Calculated mean nearest-neighbour distance and density of states near the Fermi level across films with (100) faces

This table gives the mean nearest-neighbour distance and density of states near the Fermi level of 9 films with (100) faces. Every value was computed with PBEsol using the unnamed plane-wave code.

```
crystal         crystal structure                    film  mean nearest-neighbour distance (Å)  DOS within 0.2 eV of the Fermi level (states/eV per atom)
Cu2GeS3(100)                 Imm2                   5.6 Å                                2.213                                                       0.29
CuAsS(100)                   Pnma                  22.5 Å                                2.249                                                       0.06
AlCu(100)                       –  9 Å, Al at the surface                                2.452                                                       0.35
TiNiGe2(100)               Pmn2_1                   9.7 Å                                2.455                                                       0.55
TiSi2(100)                   Cmcm                   5.3 Å                                2.502                                                       0.82
TaWMo(100)                   Fmm2                   7.9 Å                                2.603                                                       0.98
Hf2Ge2SbP(100)                  –   8 Å, P at the surface                                2.677                                                       0.58
TaW(100)                     Cmmm                  14.4 Å                                2.716                                                       0.93
CuAu5Sn6(100)                C2/m                  13.2 Å                                2.729                                                       0.44
```

Sorting by density of states near the Fermi level shows a tendency: the higher the density of states near the Fermi level, the larger the mean nearest-neighbour distance, with some departures. TiSi2(100) and CuAu5Sn6(100) run against this tendency: TiSi2(100) has the higher density of states near the Fermi level of the two (0.82 states/eV per atom against 0.44 states/eV per atom), yet its mean nearest-neighbour distance is smaller (2.502 Å against 2.729 Å). CuAu5Sn6(100) has the largest mean nearest-neighbour distance in the table, at 2.729 Å, and Cu2GeS3(100) the smallest, at 2.213 Å.